The table below lists the maximum gap near the Fermi level and maximum atomic spin moment of 6 point defects in crystals that contain oxygen, all calculated with WC in FLEUR. Structural relaxation had been carried out earlier with PBEsol, and the relaxed structures were used as given.

```
crystal	crystal structure	defect	max. gap near the Fermi level (eV)	max. spin moment of an atom (μB)
ZrHfO4	P2_1/m	12.5% F	3.563	0.2
Sc2O3	P-3m1	5.56% N	2.688	0.6
ScAlGa2O6	R3	16.7% N	2.661	0.5
TiO2	Imma	12.5% N, +3% biaxial strain in the (100) plane	0.798	0.5
NiO	R-3m	Li-doped, cell of 28 atoms	0.628	1.3
BaSnO3	cubic perovskite	25% Fe	0.413	3.2
```

ZrHfO4 with 12.5% F gave the largest maximum gap near the Fermi level of all the crystals listed (3.563 eV), and BaSnO3 with 25% Fe gave the smallest maximum gap near the Fermi level (0.413 eV). The maximum atomic spin moment and the maximum gap near the Fermi level mostly ran in opposite directions: crystals with a larger maximum atomic spin moment generally showed a smaller maximum gap near the Fermi level. Against this tendency, Sc2O3 with 5.56% N had a larger maximum atomic spin moment than TiO2 with 12.5% N (0.6 μB against 0.5 μB) but a maximum gap near the Fermi level that was larger (2.688 eV against 0.798 eV).